## Computed values of minimum direct gap, formation energy and lattice parameter a for crystals of space group P-43m that contain tellurium

For this report, the minimum direct gap, formation energy and lattice parameter a of 13 crystals of space group P-43m that contain tellurium were calculated with r2SCAN using VASP, and the results are collected in the following table. The column for mean atomic mass follows from the formula alone and is therefore not a calculated result.

```
crystal	minimum direct gap (eV)	mean atomic mass (u)	formation energy (eV/atom)	a (Å)
Y4P2Te3	0.35	88.93	-1.02	6.9385
Zn4Te3Se	1.57	90.41	-0.62	6.0042
Mg3ZnTe4	2.41	81.09	-0.92	6.3766
Zn3CdTe4	1.54	102.37	-0.56	6.2246
Be4Te3Se	2.37	62.23	-0.56	5.5425
Cd3PbTe4	1.67	131.85	-0.46	6.7455
Zn3PbTe4	1.42	114.22	-0.40	6.4166
Zn4TeSe3	1.57	78.25	-0.76	5.7800
ZnCd3Te4	1.26	114.13	-0.56	6.4500
Y4As2Te3	0.28	98.70	-1.07	7.0004
Cd4Te3Se	1.01	113.93	-0.60	6.4535
Be4TeSe3	2.49	50.07	-0.79	5.2964
MgBe3Te4	2.52	70.22	-0.55	5.8763
```

The two ends of the range of lattice parameter a are Y4As2Te3, with the largest lattice parameter a of 7.0004 Å, and Be4TeSe3, with the smallest lattice parameter a of 5.2964 Å. There is a tendency in the table for a larger lattice parameter a to go together with a smaller minimum direct gap, even if not every crystal fits it. Not all crystals fit this pattern, as the case of Mg3ZnTe4 and Zn4TeSe3 shows: the lattice parameter a of Mg3ZnTe4 is larger (6.3766 Å against 5.7800 Å), while its minimum direct gap is larger (2.41 eV against 1.57 eV). Although the lattice parameter a of Mg3ZnTe4 (6.3766 Å) is almost equal to that of Zn3PbTe4 (6.4166 Å), the two crystals differ clearly in minimum direct gap, with 2.41 eV and 1.42 eV.